**Crystals that contain indium and their calculated band gap, elastic constant C12 and Young's modulus**

For 9 crystals that contain indium, we calculated the band gap, elastic constant C12 and Young's modulus with WC, using GPAW, and collect the results in the following table. No calculation is needed for the mean atomic mass, which follows from the formula.

| crystal | structure | mean atomic mass (u) | band gap (eV) | C12 (GPa) | Young's modulus (GPa) |
|---|---|---|---|---|---|
| InAs | wurtzite | 94.87 | 0.000 | 43.1 | 67 |
| InP | zinc blende | 72.90 | 0.542 | 53.6 | 84 |
| InAs | zinc blende | 94.87 | 0.000 | 45.6 | 68 |
| InP | wurtzite | 72.90 | 0.622 | 50.1 | 83 |
| AlInAs2 | P-4m2 | 72.91 | 0.625 | 29.7 | 83 |
| TiInAu | half-Heusler | 119.89 | 0.429 | 98.0 | 122 |
| HfInAu | half-Heusler | 163.43 | 0.357 | 98.3 | 149 |
| InAlSb2 | P-4m2 | 96.33 | 0.528 | 23.2 | 64 |
| InN | rock salt | 64.41 | 0.000 | 126.2 | 264 |

Of all entries, InN shows the highest Young's modulus, at 264 GPa, while InAlSb2 shows the lowest Young's modulus, at 64 GPa. In most cases, a higher Young's modulus goes together with a higher elastic constant C12. A comparison of AlInAs2 with InAs (zinc blende) runs against this tendency: AlInAs2 has a higher Young's modulus (83 GPa against 68 GPa), and yet its elastic constant C12, 29.7 GPa, is lower than the 45.6 GPa of InAs (zinc blende). If the table is split into the 3 crystals that contain arsenic and the others, the mean Young's modulus is 73 GPa for the first group and 128 GPa for the second.